### Maximum atomic spin moment, distance to the site's neighbours and density of states near the Fermi level of point defects in crystals that contain cobalt

Here are the maximum atomic spin moment, distance to the site's neighbours and density of states near the Fermi level I got for 10 point defects in crystals that contain cobalt. All values were calculated in the unnamed plane-wave code with r2SCAN.

| crystal | crystal structure | defect | max. spin moment of an atom (μB) | mean distance to neighbours (Å) | DOS within 0.4 eV of the Fermi level (states/eV per atom) |
|---|---|---|---|---|---|
| Al2CoAg | P4/mmm | Pb-doped, cell of 32 atoms | 0.82 | 2.656 | 0.24 |
| Co2B | I4/mcm | P-doped, cell of 24 atoms | 1.47 | 2.203 | 0.70 |
| In2CoAu2 | P3m1 | Cu-doped, cell of 30 atoms | 1.75 | 2.813 | 0.52 |
| Co | fcc | 3.7% Hf | 1.97 | 2.584 | 0.75 |
| CrCo2Si | Heusler | Ga-doped, cell of 32 atoms | 2.04 | 2.474 | 0.46 |
| CoPt | P4/mmm | Al-doped, cell of 32 atoms | 2.23 | 2.689 | 0.75 |
| GaFeCo2 | Heusler | Ge-doped, cell of 32 atoms | 2.98 | 2.439 | 0.40 |
| MnGaCo2 | Heusler | Sn-doped, cell of 32 atoms | 3.12 | 2.534 | 0.76 |
| CoCu2Ag | P3m1 | 11.1% Fe | 3.16 | 2.670 | 0.45 |
| MnCo2Sn | Heusler | Ga-doped, cell of 32 atoms | 3.50 | 2.503 | 0.61 |

There was no clear trend between the maximum atomic spin moment and the density of states near the Fermi level in this set. Of all the crystals in the table, Ga-doped MnCo2Sn came out with the largest maximum atomic spin moment, 3.50 μB, while Pb-doped Al2CoAg came out with the smallest maximum atomic spin moment, 0.82 μB. Similar maximum atomic spin moment did not mean similar density of states near the Fermi level here: Sn-doped MnGaCo2 and CoCu2Ag with 11.1% Fe had 3.12 μB and 3.16 μB, but 0.76 states/eV per atom and 0.45 states/eV per atom.